Table of effective hole mass, band gap and effective electron mass for crystals of four elements

We ran LDA calculations in CP2K for 12 crystals of four elements and report their effective hole mass, band gap and effective electron mass in the following table. All structures were first relaxed with PBEsol and then used as they were. No calculation was needed for the mean atomic mass, which is given by the formula.

```
crystal,mean atomic mass (u),hole mass (mₑ),band gap (eV),electron mass (mₑ)
Cd2Si2Sb3P (C2),84.7,0.09,0.41,0.05
AlGa2As2P (P3m1),57.9,0.15,0.79,0.07
YScAl2N4 (P4/mmm),30.5,0.26,0.34,0.25
Al2GaInP4 (Cm),45.3,0.27,1.38,0.33
YSc2Al2N5 (C2/m),30.3,0.42,0.52,0.30
Sc4GaInN6 (C2/m),37.4,0.53,0.93,0.41
Cs2Tl2I3Cl3 (R3m),116.2,0.65,0.50,0.23
ScAl2BiO6 (P4_2/mcm),40.4,0.87,2.30,0.42
Sc2AlInSe6 (R3),70.6,0.88,0.61,0.53
Y2ScAlO6 (R-3),34.6,0.96,4.33,0.82
Y2GaInO6 (P-6m2),45.8,1.13,2.26,0.37
Sc2Al3BN6 (Cm),22.1,3.95,2.81,1.28
```

In most cases, the crystal with the larger effective electron mass also has the larger effective hole mass. Against the tendency, the effective hole mass of Al2GaInP4 is smaller than that of Cs2Tl2I3Cl3 (0.27 mₑ against 0.65 mₑ), even though Al2GaInP4 has the larger effective electron mass (0.33 mₑ against 0.23 mₑ). Of all entries, Sc2Al3BN6 has the largest effective hole mass (3.95 mₑ), while Cd2Si2Sb3P has the smallest (0.09 mₑ).

Measured band gaps are usually larger than those calculated with LDA.